**Computed volume per atom and lattice parameter c for a set of crystals of space group Pnnm**

This table collects the calculated volume per atom and lattice parameter c of 16 crystals of space group Pnnm. GPAW serves for all calculations, which use LDA.

```
crystal  volume per atom (Å³)   c (Å)
FeP2                   12.117  2.6743
RuB4                    7.906  3.0680
RuSe2                  17.590  3.7192
OsAs2                  16.500  2.9886
CdCl2                  22.964  3.8184
CuSe2                  18.278  3.6807
OsSe2                  17.807  3.7667
FeAs2                  14.389  2.8248
OsSb2                  20.697  3.1763
MnZnTe2                20.201  4.1610
FeS2                   12.725  3.3216
NiAs2                  15.581  3.5181
CrB4                    7.052  2.8054
MnCrTe2                18.922  3.8460
OsP2                   14.325  2.8937
Co2C                    8.625  2.8280
```

The volume per atom and the lattice parameter c follow a common trend: where the volume per atom is larger, the lattice parameter c is usually larger too. The trend does not hold for FeAs2 and RuB4. Although the volume per atom of FeAs2 is larger (14.389 Å³ against 7.906 Å³), its lattice parameter c is smaller (2.8248 Å against 3.0680 Å). The volume per atom ranges from 7.052 Å³ for CrB4 to 22.964 Å³ for CdCl2.